## Crystals that contain zinc: computed maximum zone-centre phonon frequency without LO shift and shear modulus

For 18 crystals that contain zinc, maximum zone-centre phonon frequency without LO shift and shear modulus were calculated with MACE-MPA-0 in MACE 0.3.16. The table sums up what came out.

```
crystal	max. phonon at Γ, no LO shift (cm⁻¹)	shear modulus (GPa)
Zn2In2O5 (P6_3/mmc)	641.9	44.02
Sc3Zn2InO8 (R-3m)	591.5	64.08
Ca3Zn2O5 (R-3m)	528.4	37.40
CaZn3O4 (Pm)	516.2	27.72
Zn6CdO7 (Imm2)	513.8	36.56
MgZn4O8 (F-43m)	513.0	8.93
Zn3CuO4 (Pm)	496.1	29.84
SrZnO2 (P4/mmm)	454.3	58.07
Li6ZnCl8 (Fm-3m)	386.4	17.51
Na4ZnAsP (R3m)	380.1	13.08
Li4ZnIn2Co (R3m)	369.9	30.21
ZnAlAsSe (R3m)	345.4	32.23
MgZn2Hg2S5 (Imm2)	337.6	21.32
CdZnS2 (P3m1)	303.8	21.48
Ta3Nb3Zn4 (Amm2)	270.5	46.06
Ca3ZnO (Pm-3m)	244.4	26.88
HfZn5Ni (P4/mmm)	238.7	45.28
ThZnIr (P-62m)	156.4	39.02
```

We could not find any clear link between maximum zone-centre phonon frequency without LO shift and shear modulus in these results.